Each row gives one of 11 point defects in crystals that contain antimony. The columns hold the distance to the site's neighbours and change in volume per atom, as calculated with MACE-MPA-0+D3(BJ) in MACE.

```
crystal     crystal structure                                                                defect  mean distance to neighbours (Å)  change in volume (%)
Ga4SbAs3                  R3m                                                                25% Sn                            2.798                   6.4
In3SbP2                  P3m1                                            As-doped, cell of 24 atoms                            2.667                   0.8
SbSI                     Pnma                                            As-doped, cell of 24 atoms                            2.720                   0.8
Al2GaSb3                 P3m1                                                              6.25% Hg                            2.759                   0.7
GaSb              zinc blende                                                               3.7% Ta                            2.669                   0.1
Sb2Se3                   Pnma                                            Hg-doped, cell of 40 atoms                            2.712                  -0.1
In3SbSe4S2                 Cm                                                                25% As                            2.703                  -0.4
ScPdSb                   Imm2  Cu-doped, +0.75% biaxial strain in the (110) plane, cell of 24 atoms                            2.704                  -0.5
Al3Ga2Sb5                 R3m                                            Si-doped, cell of 30 atoms                            2.602                  -0.5
Al7Sb3As4                 R3m                                            Si-doped, cell of 42 atoms                            2.431                  -0.7
InSbS                    C2/m                                             O-doped, cell of 36 atoms                            2.164                  -1.3
```

The change in volume per atom ranges from -1.3 % for O-doped InSbS to 6.4 % for Ga4SbAs3 with 25% Sn. The distance to the site's neighbours and the change in volume per atom tend to rise together. Some crystals do not follow this. Hg-doped Sb2Se3 has a larger distance to the site's neighbours than As-doped In3SbP2, at 2.712 Å against 2.667 Å. Yet its change in volume per atom is smaller, at -0.1 % against 0.8 %. Split the table into the 4 crystals that contain gallium and the rest. The mean change in volume per atom is 1.7 % for the first group and -0.2 % for the second.